# Calculated maximum gap near the Fermi level and change in volume per atom for point defects in crystals that contain platinum

The following 7 point defects in crystals that contain platinum were calculated with r2SCAN. The program was the unnamed code. The table shows their maximum gap near the Fermi level and change in volume per atom.

```
crystal,crystal structure,defect,max. gap near the Fermi level (eV),change in volume (%)
K2PtCl4,P4/mmm,"Sb-doped, cell of 28 atoms",1.212,2.032
Hf2AlPt2Sb,I-42d,"Y-doped, cell of 24 atoms",1.062,1.712
PtN2,Pa-3,"Sb-doped, cell of 48 atoms",1.314,1.659
ZrPtSn,half-Heusler,"Ga-doped, cell of 48 atoms",1.135,-0.412
Ti2Pt2SiGe,P-4m2,"Cu-doped, cell of 48 atoms",1.081,-0.563
Cs2PtI6,Fm-3m,4.17% Te,0.373,-0.636
YPtSb,half-Heusler,"Co-doped, cell of 48 atoms",0.556,-0.658
```

The change in volume per atom and the maximum gap near the Fermi level tend to rise together. Where the change in volume per atom is larger, the maximum gap near the Fermi level is mostly larger too. Y-doped Hf2AlPt2Sb is an exception. Its change in volume per atom is larger than that of Ga-doped ZrPtSn (1.712 % against -0.412 %). Yet its maximum gap near the Fermi level, 1.062 eV, is smaller than that of Ga-doped ZrPtSn, 1.135 eV. At the top of the range lies Sb-doped K2PtCl4, with a change in volume per atom of 2.032 %. At the bottom lies Co-doped YPtSb, with -0.658 %.